# Data set of crystals that contain cobalt with transverse speed of sound, bulk modulus, volume per atom and longitudinal speed of sound

The data set covers 9 crystals that contain cobalt. For each of them it gives the transverse speed of sound, bulk modulus, volume per atom and longitudinal speed of sound, calculated with LDA using SIESTA.

```
crystal      structure  transverse speed of sound (km/s)  bulk modulus (GPa)  volume per atom (Å³)  longitudinal speed of sound (km/s)
LiCoIrSi         F-43m                               3.3                 224                 10.78                               5.915
LiSc2Co        Heusler                               2.7                  95                 15.23                               5.662
Al2Co           P4/mmm                               4.4                 141                 14.16                               7.596
CoSn            P6/mmm                               3.0                 156                 16.13                               5.406
CoGe             P2_13                               3.2                 194                 11.69                               5.870
CoSi             P2_13                               4.4                 257                 10.35                               7.929
AlCo         CsCl type                               4.4                 205                 10.90                               7.573
ZrCoP     half-Heusler                               3.7                 194                 14.71                               6.860
Co3N4            Fd-3m                               3.3                 330                  8.39                               8.057
```

On the whole, bulk modulus and volume per atom move in opposite directions: where the bulk modulus is higher, the volume per atom tends to be smaller. One exception is CoSn: its bulk modulus is higher than that of LiSc2Co (156 GPa against 95 GPa), yet its volume per atom is larger, at 16.13 Å³ against 15.23 Å³.